The table lists the densities of states near the Fermi level of 21 crystals of space group P4/nmm, calculated with r2SCAN+rVV10 in VASP. The geometries come from an earlier relaxation with r2SCAN. The mean atomic mass requires no calculation beyond the formula.

| crystal | mean atomic mass (u) | DOS within 0.2 eV of the Fermi level (states/eV per atom) |
|---|---|---|
| ZrAg | 99.5 | 0.542 |
| PdIrGe | 123.8 | 0.622 |
| ZrTl | 147.8 | 1.037 |
| NaPbSb | 117.3 | 0.154 |
| Cu2As | 67.3 | 0.318 |
| VPdGe | 76.7 | 0.906 |
| NaCdSi | 54.5 | 0.356 |
| BaMgSi | 63.2 | 0.097 |
| CsZnBi | 135.8 | 0.132 |
| ZrMoN2 | 53.8 | 0.669 |
| HfCoNiSi2 | 70.5 | 0.477 |
| LaPd2Sb2 | 119.1 | 0.346 |
| ZrNbN2 | 53.0 | 0.356 |
| Zn2SeS | 60.4 | 0.162 |
| NaAlSi | 26.0 | 0.106 |
| TaSiAs | 94.7 | 0.235 |
| NaHgSb | 115.1 | 0.232 |
| HfVSi | 85.8 | 0.405 |
| ZrHfN2 | 74.4 | 0.296 |
| TiAl | 37.4 | 0.912 |
| Co2As | 64.3 | 0.639 |

- Between the mean atomic mass and the density of states near the Fermi level there is no clear relation in this data.
- Highest value of density of states near the Fermi level: ZrTl, 1.037 states/eV per atom. Lowest value: BaMgSi, 0.097 states/eV per atom.
- The mean atomic mass is almost equal for BaMgSi and Co2As, at 63.2 u and 64.3 u. Their density of states near the Fermi level differs clearly: 0.097 states/eV per atom against 0.639 states/eV per atom.
- Of the crystals in the table, 4 contain sodium. Their mean density of states near the Fermi level is 0.212 states/eV per atom, against 0.479 states/eV per atom for the remaining ones.